Point defects in crystals that contain phosphorus: distance to the site's neighbours, maximum gap near the Fermi level and change in volume per atom

Below are 7 point defects in crystals that contain phosphorus with their distance to the site's neighbours, maximum gap near the Fermi level and change in volume per atom, each calculated with r2SCAN using the unnamed code.

| crystal | crystal structure | defect | mean distance to neighbours (Å) | max. gap near the Fermi level (eV) | change in volume (%) |
|---|---|---|---|---|---|
| Al2GaAsP2 | I-4m2 | 25% Pb | 2.7201 | 0.6 | 6.92 |
| Zn2PN3 | Cmc2_1 | 25% Sb | 1.9641 | 2.2 | 5.78 |
| ZnSnP2 | I-42d | 10% In | 2.5481 | 1.1 | 2.16 |
| AlIn3P4 | P-43m | Hg-doped, cell of 32 atoms | 2.5494 | 1.4 | 1.25 |
| BaCd2P2 | P-3m1 | S-doped, cell of 30 atoms | 2.8228 | 1.0 | 0.53 |
| In5As3P2 | Imm2 | Hg-doped, cell of 30 atoms | 2.6110 | 0.2 | -0.19 |
| Al2AsP | P3m1 | C-doped, cell of 48 atoms | 2.0339 | 1.6 | -2.11 |

Where the distance to the site's neighbours is larger, the maximum gap near the Fermi level is mostly smaller. Compare S-doped BaCd2P2 and Hg-doped In5As3P2: the distance to the site's neighbours is 2.8228 Å against 2.6110 Å, the maximum gap near the Fermi level 1.0 eV against 0.2 eV, so S-doped BaCd2P2 combines a larger distance to the site's neighbours with a maximum gap near the Fermi level that is larger. The distance to the site's neighbours ranges from 1.9641 Å for Zn2PN3 with 25% Sb to 2.8228 Å for S-doped BaCd2P2.